Net spin moment per atom and density of states near the Fermi level in films with (001) faces

Below are 14 films with (001) faces. For each, the net spin moment per atom and density of states near the Fermi level are given. The values come from PBE calculations in FLEUR. Structures: relaxed first with PBEsol, a separate method.

```
crystal,crystal structure,film,net moment per atom (μB),DOS within 0.2 eV of the Fermi level (states/eV per atom)
Fe(001),bcc,11.2 Å,2.36,1.3
FeCo3(001),–,"8 Å, Fe at the surface",1.88,1.1
MnAu2(001),I4/mmm,17.4 Å,1.38,0.4
Co2PdRh(001),–,"9 Å, Rh at the surface",1.29,1.2
Mn3Cd2S5(001),–,"12 Å, Cd at the surface",1.26,0.4
Co3Cu(001),–,"8 Å, Cu at the surface",1.23,1.1
AlCo3(001),–,"8 Å, Al at the surface",1.02,1.1
Co2PtIr(001),–,"9 Å, Pt at the surface",1.02,1.5
Co3Cu2(001),–,"9 Å, Cu at the surface",0.96,1.0
Co2Ir3(001),–,"10 Å, Co at the surface",0.81,1.3
CoCu(001),P2/m,18.2 Å,0.80,0.9
MnAlGe(001),–,"12 Å, Al at the surface",0.71,0.5
Ni(001),fcc,10.4 Å,0.65,1.6
CoCu2(001),I4/mmm,16.5 Å,0.55,0.8
```

The net spin moment per atom ranges from 0.55 μB for CoCu2(001) to 2.36 μB for Fe(001). There is no clear link between the net spin moment per atom and the density of states near the Fermi level in these data.